What follows is a table of 8 crystals of space group I4_1/amd that contain oxygen, each given with its elastic constant C12 and Grüneisen parameter. None of these figures was measured: they come from calculations with PBEsol, carried out in VASP.

| crystal | C12 (GPa) | Grüneisen parameter at 300 K |
|---|---|---|
| LuAsO4 | 46.59 | 0.669 |
| LaPO4 | 29.01 | 0.729 |
| SnO2 | 71.62 | 0.600 |
| MgZnO2 | 119.37 | 1.815 |
| LiLuO2 | 125.10 | 0.788 |
| ZrSiO4 | 68.09 | 0.703 |
| ScPO4 | 44.29 | 0.999 |
| YPO4 | 31.40 | 0.847 |

The largest Grüneisen parameter in the table belongs to MgZnO2 (1.815), the smallest to SnO2 (0.600). Knowing the Grüneisen parameter of one of these crystals says little about its elastic constant C12. In the series ScPO4 0.999, YPO4 0.847, LaPO4 0.729, only one element changes, moving down a group of the periodic table, and the Grüneisen parameter falls at every step.